# Films that contain rhodium: work function and density of states near the Fermi level

Included here are 12 films that contain rhodium, each with its work function and density of states near the Fermi level. The calculations were carried out in VASP at the r2SCAN level. All structures were relaxed with PBEsol in an earlier step, and were not relaxed again for these calculations.

```json
[
  {"crystal": "Li4RhH4(001)", "crystal structure": "I4/m", "film": "8.1 Å", "work function (eV)": 3.0, "DOS within 0.2 eV of the Fermi level (states/eV per atom)": 0.16},
  {"crystal": "BaRh2As2(101)", "crystal structure": "I4/mmm", "film": "7.7 Å", "work function (eV)": 3.8, "DOS within 0.2 eV of the Fermi level (states/eV per atom)": 0.29},
  {"crystal": "Hf2VRh(110)", "crystal structure": "P4/mmm", "film": "4.5 Å", "work function (eV)": 3.9, "DOS within 0.2 eV of the Fermi level (states/eV per atom)": 1.06},
  {"crystal": "Co4Rh(110)", "crystal structure": "I4/m", "film": "4.0 Å", "work function (eV)": 4.2, "DOS within 0.2 eV of the Fermi level (states/eV per atom)": 0.88},
  {"crystal": "CoRh(11-20)", "crystal structure": "R-3m", "film": "5.2 Å", "work function (eV)": 4.4, "DOS within 0.2 eV of the Fermi level (states/eV per atom)": 0.72},
  {"crystal": "MnRh2Sn(110)", "crystal structure": "Heusler", "film": "6.6 Å", "work function (eV)": 4.5, "DOS within 0.2 eV of the Fermi level (states/eV per atom)": 0.51},
  {"crystal": "Al3Rh(110)", "crystal structure": "P4/mmm", "film": "10.1 Å", "work function (eV)": 4.6, "DOS within 0.2 eV of the Fermi level (states/eV per atom)": 0.54},
  {"crystal": "EuRh2As2(100)", "crystal structure": "I4/mmm", "film": "4.0 Å", "work function (eV)": 4.6, "DOS within 0.2 eV of the Fermi level (states/eV per atom)": 1.08},
  {"crystal": "MnRh2Ge(110)", "crystal structure": "Heusler", "film": "8.5 Å", "work function (eV)": 4.7, "DOS within 0.2 eV of the Fermi level (states/eV per atom)": 0.46},
  {"crystal": "TiAlCoRh(110)", "crystal structure": "P4mm", "film": "6.4 Å", "work function (eV)": 4.7, "DOS within 0.2 eV of the Fermi level (states/eV per atom)": 0.47},
  {"crystal": "Al6Co2RhRu3(100)", "crystal structure": "P2/m", "film": "6.2 Å", "work function (eV)": 4.8, "DOS within 0.2 eV of the Fermi level (states/eV per atom)": 0.74},
  {"crystal": "NiRhAs(100)", "crystal structure": "P4/nmm", "film": "7.1 Å", "work function (eV)": 4.8, "DOS within 0.2 eV of the Fermi level (states/eV per atom)": 0.57}
]
```

Of the crystals in the table, 3 contain aluminium. Their mean work function is 4.7 eV, whereas the others average 4.2 eV. Within this table, work function and density of states near the Fermi level show no clear relationship.